### Surface energy and work function for a set of films with (100) faces

Each row gives the calculated surface energy and work function of one of 8 films with (100) faces (PBE, Quantum ESPRESSO).

| crystal | crystal structure | film | surface energy (J/m²) | work function (eV) |
|---|---|---|---|---|
| TaNbSe8(100) | P422 | 12.0 Å | 0.1 | 5.2 |
| TiWO4(100) | Cmmm | 10.0 Å | 0.9 | 4.7 |
| Al2CoNi(100) | P2_1 | 4.6 Å | 1.8 | 4.6 |
| TiTaSi2(100) | Cmmm | 8.9 Å | 2.0 | 4.1 |
| Nb2CN(100) | Imm2 | 6.0 Å | 2.7 | 4.0 |
| BaNiS2(100) | P4/nmm | 8.8 Å | 0.6 | 4.0 |
| Hf4InAg(100) | C2/m | 11.6 Å | 2.6 | 3.9 |
| Hf2CN(100) | C2/m | 14.6 Å | 3.2 | 3.2 |

The highest surface energy belongs to Hf2CN(100) (3.2 J/m²), the lowest to TaNbSe8(100) (0.1 J/m²). In most pairs of crystals, the one with the higher surface energy has the smaller work function. Al2CoNi(100) goes against this: its surface energy is higher than that of BaNiS2(100) (1.8 J/m² against 0.6 J/m²), yet its work function is larger (4.6 eV against 4.0 eV).